This table covers 13 crystals of four elements. Their bulk modulus and Poisson's ratio were obtained from calculations with GFN1-xTB in tblite.

| crystal | bulk modulus (GPa) | Poisson's ratio |
|---|---|---|
| WMoSe2S2 (Pm) | 53.94 | 0.2494 |
| AlGa5SbAs5 (Pm) | 58.00 | 0.3006 |
| W2Mo2SeS7 (Cm) | 58.01 | 0.2724 |
| TaW2MoS8 (P1) | 59.10 | 0.2568 |
| Al2Ga2SbAs3 (Pm) | 60.91 | 0.3168 |
| AlGa3As2P2 (Pm) | 61.34 | 0.2698 |
| Al3Ga2As4P (R3m) | 63.75 | 0.2889 |
| Al3GaAs3P (R3m) | 64.98 | 0.2937 |
| Ga3InSbP3 (R3m) | 69.26 | 0.3192 |
| Al7SbAs2P4 (Cm) | 69.78 | 0.3014 |
| Si5Ge4SnC2 (Cm) | 92.20 | 0.2902 |
| Co2Ni2Si3Ge (Pm) | 125.44 | 0.3253 |
| ZrSi4GeN8 (Pm) | 126.25 | 0.3290 |

- The Poisson's ratio and the bulk modulus tend to rise together in this table.
- Take AlGa5SbAs5 and AlGa3As2P2. The Poisson's ratio of AlGa5SbAs5 is higher, 0.3006 against 0.2698, but its bulk modulus, 58.00 GPa, is lower than that of AlGa3As2P2, 61.34 GPa.
- The Poisson's ratio is highest for ZrSi4GeN8, with 0.3290, and lowest for WMoSe2S2, with 0.2494.